The table below gives the lattice parameter c and mean nearest-neighbour distance of 7 crystals of space group P-42m that contain arsenic, calculated with SevenNet-0 in SevenNet. Of the quantities tabulated, only the mean atomic mass is obtained from the formula rather than calculated.

<table>
<tr><th>crystal</th><th>mean atomic mass (u)</th><th>c (Å)</th><th>mean nearest-neighbour distance (Å)</th></tr>
<tr><td>Al2InAsN4</td><td>37</td><td>4.7959</td><td>1.9789</td></tr>
<tr><td>Al4SbAsP2</td><td>46</td><td>5.7470</td><td>2.4371</td></tr>
<tr><td>Ga4SbAsP2</td><td>67</td><td>5.7658</td><td>2.4425</td></tr>
<tr><td>ZrCoAs</td><td>75</td><td>5.6392</td><td>2.5286</td></tr>
<tr><td>In4SbAsP2</td><td>90</td><td>6.2441</td><td>2.6466</td></tr>
<tr><td>In4SbAs2P</td><td>95</td><td>6.2007</td><td>2.6614</td></tr>
<tr><td>Li2AuAsTe4</td><td>100</td><td>6.4943</td><td>2.6970</td></tr>
</table>

As a rule, though not without exceptions, the crystals with a larger mean nearest-neighbour distance are also those with a larger lattice parameter c. An exception is ZrCoAs compared with Al4SbAsP2: although the mean nearest-neighbour distance of ZrCoAs is larger (2.5286 Å against 2.4371 Å), its lattice parameter c is smaller (5.6392 Å against 5.7470 Å). The lattice parameter c increases steadily through the series Al4SbAsP2 5.7470 Å, Ga4SbAsP2 5.7658 Å, In4SbAsP2 6.2441 Å, which differs only in one element taken from successive rows of the same group.